A table of minimum direct gap, electron affinity and ionisation energy for films that contain sulfur

This table collects calculated values for 16 films that contain sulfur. The properties shown are minimum direct gap, electron affinity and ionisation energy, and every value comes from LAK calculations in VASP. The atomic positions and cell shapes come from an earlier relaxation with r2SCAN.

```
crystal,crystal structure,film,minimum direct gap (eV),electron affinity (eV),ionisation energy (eV)
K2S(111),antifluorite,17.2 Å,2.55,1.0,3.4
Li2S(11-20),P6_3/mmc,5.8 Å,3.36,2.0,5.3
BaCSNCl(010),P2_1/m,4.6 Å,4.64,2.1,6.8
RbYS2(11-20),R-3m,6.1 Å,2.27,2.1,4.4
KBiS2(11-20),R-3m,8.2 Å,2.56,2.2,4.6
PbS(001),rock salt,11.8 Å,2.06,2.6,4.6
KSbS2(001),C2/c,8.8 Å,1.70,3.1,4.8
Be4CdSe2S3(11-20),R3m,7.2 Å,3.24,3.1,6.4
Ag3PS4(100),Pmn2_1,11.3 Å,2.40,3.5,5.9
CdS(11-20),wurtzite,4.1 Å,2.81,3.7,6.5
Ga2SeS(100),Pmn2_1,9.3 Å,1.87,3.9,5.5
Cd4PbS5(010),C2/m,7.8 Å,1.60,4.0,5.3
BiSI(010),Pnma,6.2 Å,1.83,4.0,5.8
CuAgS(010),Cmcm,13.4 Å,1.03,4.2,4.9
SnSeS(110),Imma,10.6 Å,1.05,5.0,6.1
HgS(110),zinc blende,16.6 Å,0.68,5.2,5.8
```

The crystal with the largest electron affinity is HgS(110) (5.2 eV), and the one with the smallest electron affinity is K2S(111) (1.0 eV). As a rule, crystals with a larger electron affinity have a smaller minimum direct gap, though the rule does not hold in every case.

We can see an exception when we compare Be4CdSe2S3(11-20) with RbYS2(11-20). Be4CdSe2S3(11-20) has the larger electron affinity (3.1 eV against 2.1 eV), and yet its minimum direct gap of 3.24 eV is larger than the 2.27 eV of RbYS2(11-20). Let us look at one more case that does not follow the pattern. For CdS(11-20) the electron affinity is 3.7 eV and for PbS(001) it is 2.6 eV, so CdS(11-20) has the larger electron affinity. Even so, its minimum direct gap of 2.81 eV is larger than the value of 2.06 eV for PbS(001). Taking the mean electron affinity over the 3 crystals that contain potassium gives 2.1 eV. For the remaining crystals, the mean is 3.5 eV.